**The Fermi velocity and density of states near the Fermi level of crystals of space group P3m1**

We calculated the Fermi velocity and density of states near the Fermi level of 8 crystals of space group P3m1 using r2SCAN+rVV10 as implemented in VASP 6.6.1. The table below collects the values. The calculations started from structures that had already been relaxed with r2SCAN. The column of mean atomic masses derived from the formulas, not from the calculations.

\begin{tabular}{lrrr}
\hline
crystal & mean Fermi velocity (×10⁵ m/s) & mean atomic mass (u) & DOS within 0.2 eV of the Fermi level (states/eV per atom) \\
\hline
ZrMoCN & 2.986 & 53 & 0.72 \\
ZnCuO2 & 2.211 & 40 & 0.67 \\
ZnCuTe2 & 4.772 & 96 & 0.48 \\
TiCoN2 & 3.003 & 34 & 0.46 \\
PdTeSe & 6.006 & 104 & 0.41 \\
CuAg2Sn & 9.721 & 99 & 0.34 \\
MoSiC2 & 3.668 & 37 & 0.28 \\
InCuAg2 & 10.817 & 99 & 0.27 \\
\hline
\end{tabular}

Broadly, the crystals with the higher Fermi velocities were those with the lower densities of states near the Fermi level. Not every pair followed this tendency. PdTeSe had the higher Fermi velocity (6.006 ×10⁵ m/s against 3.668 ×10⁵ m/s for MoSiC2), yet its density of states near the Fermi level was higher: 0.41 states/eV per atom against 0.28 states/eV per atom.